Calculated density and formation energy for crystals of space group P6_3/mmc

For 12 crystals of space group P6_3/mmc, the table gives the density and formation energy as calculated with rSCAN. The calculations were run in GPAW. Unlike the other columns, the mean atomic mass was not calculated but taken from the formula.

| crystal | density (g/cm³) | mean atomic mass (u) | formation energy (eV/atom) |
|---|---|---|---|
| SrIrAs | 8.43 | 118.25 | −0.7770 |
| SrPdAs | 6.26 | 89.65 | −1.0619 |
| V2GeC | 6.60 | 46.63 | −0.5663 |
| ReB2 | 12.71 | 69.28 | −0.4567 |
| SrRhAs | 6.32 | 88.48 | −0.9058 |
| CoSi | 4.94 | 43.51 | 0.2598 |
| SrPtAs | 8.32 | 119.21 | −1.1259 |
| GaInO3 | 6.65 | 46.51 | −1.9649 |
| BiTe | 6.73 | 168.29 | 0.1342 |
| LuGaO3 | 8.08 | 58.54 | −2.9696 |
| ReC2 | 12.14 | 70.08 | 1.3720 |
| YGaO3 | 5.53 | 41.33 | −2.9925 |

Of all the crystals here, ReC2 has the highest formation energy (1.3720 eV/atom), while YGaO3 has the lowest (−2.9925 eV/atom). In this table, the density and the formation energy are not related in any clear way. The 3 crystals that contain gallium have a mean formation energy of −2.6423 eV/atom, the others one of −0.3475 eV/atom.